Point defects in crystals that contain lithium and their distance to the site's neighbours and change in volume per atom

The table below lists distance to the site's neighbours and change in volume per atom for 9 point defects in crystals that contain lithium, all calculated with r2SCAN in VASP.

| crystal | crystal structure | defect | mean distance to neighbours (Å) | change in volume (%) |
|---|---|---|---|---|
| LiAsF6 | R-3 | Sn-doped, cell of 32 atoms | 1.9719 | 3.7 |
| Li2Ti6O13 | C2/m | 7.69% N | 2.0843 | 1.2 |
| LiAl2Pd | Heusler | 12.5% Ni | 2.5363 | -1.3 |
| LiPd2Ge | Heusler | 25% Al | 2.6021 | -0.5 |
| LiYSe2 | R-3m | 14.3% Zr | 2.7484 | -2.1 |
| LiPd7 | Fm-3m | Mg-doped, cell of 32 atoms | 2.7671 | 0.7 |
| Li3TlTe3 | Pm-3m | Hg-doped, cell of 28 atoms | 2.9246 | -1.6 |
| LiMg7 | P-6m2 | 11.1% Zr | 3.1492 | 0.3 |
| LiPt2 | cubic Laves | 12.5% Bi | 3.1732 | 2.1 |

The change in volume per atom ranges from -2.1 % for LiYSe2 with 14.3% Zr to 3.7 % for Sn-doped LiAsF6. In this set, the change in volume per atom does not follow the distance to the site's neighbours in any recognizable way.